# Crystals that contain scandium and their calculated band gap and effective electron mass

The table below lists the band gap and effective electron mass of 11 crystals that contain scandium, calculated with rSCAN in VASP. The calculations were performed on crystal structures that had first been relaxed with PBE.

```
crystal     structure  band gap (eV)  electron mass (mₑ)
ScAlO3           P3m1          3.934               0.472
ScInN2          P-3m1          1.107               0.423
ScBiO3           P3m1          1.673               0.346
YScInN3          Cmmm          0.850               0.141
Sc2AlGaO6          Cm          3.323               0.596
LaScO3           P3m1          3.873               1.016
YScO3            P3m1          4.027               0.977
Sc3Al2InN6       P4mm          0.827               0.294
Sc4AlN5        I4/mmm          0.447               0.253
YSc2In2N5         R3m          1.151               0.416
ScGaN2           P3m1          2.463               0.219
```

Crystals with a larger band gap tend to have a larger effective electron mass as well, although the relation is not strict. ScGaN2 departs from this tendency: its band gap is larger than that of ScInN2 (2.463 eV against 1.107 eV), yet its effective electron mass is smaller (0.219 mₑ against 0.423 mₑ). The band gap ranges from 0.447 eV for Sc4AlN5 to 4.027 eV for YScO3. Separating the 5 crystals that contain oxygen from the remainder gives mean values of the band gap of 3.366 eV and 1.141 eV, respectively. ScAlO3 and LaScO3 have nearly the same band gap (3.934 eV and 3.873 eV), yet their effective electron mass differs clearly (0.472 mₑ against 1.016 mₑ).